Here we compare 10 films with (11-20) faces in terms of their minimum direct gap, electron affinity and surface energy. The values were computed with PBEsol, using VASP 6.6.1.

| crystal | crystal structure | film | minimum direct gap (eV) | electron affinity (eV) | surface energy (J/m²) |
|---|---|---|---|---|---|
| ZnSnN2(11-20) | P3m1 | 5.1 Å | 0.3 | 5.13 | 1.370 |
| Ga3As2P(11-20) | P3m1 | 5.9 Å | 0.6 | 4.94 | 0.777 |
| Al2BAs3(11-20) | P3m1 | 9.5 Å | 0.7 | 4.50 | 0.602 |
| CdHgTeSe(11-20) | P3m1 | 6.7 Å | 1.3 | 4.23 | 0.199 |
| GaAlSb2(11-20) | R3m | 4.3 Å | 1.3 | 3.83 | 0.504 |
| AlGaInP3(11-20) | P3m1 | 7.9 Å | 1.5 | 4.19 | 0.774 |
| Al4GaSb3P2(11-20) | R3m | 4.2 Å | 1.6 | 3.81 | 0.520 |
| Pb2SeS(11-20) | P3m1 | 7.6 Å | 1.7 | 3.09 | 0.142 |
| CaMgTe2(11-20) | P3m1 | 11.8 Å | 2.4 | 2.89 | 0.302 |
| Li2TaNbO6(11-20) | R-3 | 7.7 Å | 2.8 | 4.20 | 1.242 |

The minimum direct gap is largest for Li2TaNbO6(11-20) (2.8 eV) and smallest for ZnSnN2(11-20) (0.3 eV). On the whole, the minimum direct gap is smaller in crystals whose electron affinity is larger, although not in every case. A counterexample is provided by Li2TaNbO6(11-20) and Al4GaSb3P2(11-20). With an electron affinity of 4.20 eV, Li2TaNbO6(11-20) lies above Al4GaSb3P2(11-20) at 3.81 eV, but its minimum direct gap, at 2.8 eV, is larger than the 1.6 eV found for Al4GaSb3P2(11-20). With an electron affinity of 4.23 eV for CdHgTeSe(11-20) and 4.20 eV for Li2TaNbO6(11-20), the two crystals are close in this respect, but their minimum direct gap values of 1.3 eV and 2.8 eV are clearly apart.